**Elastic constant C12, minimum optical phonon frequency, Young's modulus and mean nearest-neighbour distance for a set of crystals that contain carbon**

Listed below are the calculated elastic constant C12, minimum optical phonon frequency, Young's modulus and mean nearest-neighbour distance of 14 crystals that contain carbon. The calculations were done with MACE-MPA-0 in MACE.

| crystal | structure | C12 (GPa) | min. optical phonon at Γ (cm⁻¹) | Young's modulus (GPa) | mean nearest-neighbour distance (Å) |
|---|---|---|---|---|---|
| InBiC3N6 | R3c | 47.88 | 51 | 45.6 | 1.4322 |
| Al2CS | R3m | 88.54 | 146 | 141.5 | 2.0360 |
| Fe4C | Pm-3m | 144.81 | 169 | 270.3 | 2.0385 |
| NbV3C4 | P4/mmm | 259.68 | 138 | 465.7 | 2.0690 |
| Ta2Mo2CN | I-4m2 | 172.03 | 82 | 200.2 | 2.0710 |
| Mn2ZnFeC | P4/mmm | 67.48 | 137 | 223.7 | 2.0741 |
| Ti7NbC4 | R3m | 105.92 | 171 | 151.8 | 2.1081 |
| Hf2TiCN2 | I4mm | 175.27 | 118 | 437.0 | 2.1673 |
| TiVSiC | R3m | 120.60 | 160 | 187.6 | 2.1995 |
| TiTa4NbC2N4 | P3m1 | 235.59 | 35 | 265.1 | 2.2060 |
| Ta4NbMoC2N4 | P3m1 | 257.64 | 40 | 309.8 | 2.2149 |
| Zr2Nb4C3N3 | P3m1 | 193.07 | 80 | 380.0 | 2.2428 |
| Nb4ZnPbC2 | P-6m2 | 108.80 | 48 | 153.9 | 2.3930 |
| GePb2C | P-4m2 | 34.15 | 57 | 46.8 | 2.4638 |

At the two ends of the range in elastic constant C12 are NbV3C4, with 259.68 GPa, and GePb2C, with 34.15 GPa. In most cases, a higher elastic constant C12 goes together with a higher Young's modulus.

The trend does not hold for Nb4ZnPbC2 and Mn2ZnFeC. Although Nb4ZnPbC2 has the higher elastic constant C12 of the two (108.80 GPa against 67.48 GPa), its Young's modulus is lower than that of Mn2ZnFeC (153.9 GPa against 223.7 GPa). The 3 crystals that contain tantalum have a mean elastic constant C12 of 221.75 GPa, compared with 122.38 GPa for the remaining crystals. The elastic constant C12 hardly distinguishes Ta2Mo2CN (172.03 GPa) from Hf2TiCN2 (175.27 GPa), but the Young's modulus does: 200.2 GPa against 437.0 GPa.